# Crystals of space group Pm: volume per atom, density and formation energy

We now look at 17 crystals of space group Pm. Their volume per atom, density and formation energy, as given below, come from r2SCAN calculations carried out in GPAW. We should keep in mind that the mean atomic mass comes from the formula alone, not from the calculations.

```
crystal,volume per atom (Å³),density (g/cm³),mean atomic mass (u),formation energy (eV/atom)
Bi3As5Te6,30.3,6.92,126.22,-0.022
TaNbSe5,28.4,5.58,95.53,-0.504
Cu3Ag3Sn2,16.6,9.42,93.96,0.084
Cu2AgSn,15.8,9.28,88.42,0.078
Ge11Sn5,26.5,5.45,87.03,0.081
HfNi2PtSi4,14.5,8.64,75.41,-0.469
Si4Ge6SnPb,24.0,5.04,72.84,0.095
ZrHfTi2Si2Ge2,16.6,7.07,70.86,-0.779
Al2RhRu,13.3,8.05,64.49,-0.979
TaNbS5,24.7,4.18,62.02,-0.779
TaNbO5,13.7,6.11,50.55,-2.984
SiGe5SnC5,14.1,5.61,47.50,0.693
CdCu4HgSi2O8,12.0,6.49,46.96,-1.384
Si11Ge5,21.0,3.33,42.01,0.026
Si2Ge5C5,13.2,5.01,39.95,0.473
Si4GeC3,12.5,3.67,27.63,0.086
Si11C5,14.3,2.67,23.06,0.545
```

Crystals with a larger volume per atom mostly have a higher mean atomic mass as well, although this is a tendency rather than a strict rule. An exception appears with TaNbS5 and Cu2AgSn. The mean atomic mass of TaNbS5 is lower (62.02 u, against 88.42 u for Cu2AgSn), even though TaNbS5 has the larger volume per atom (24.7 Å³, against 15.8 Å³).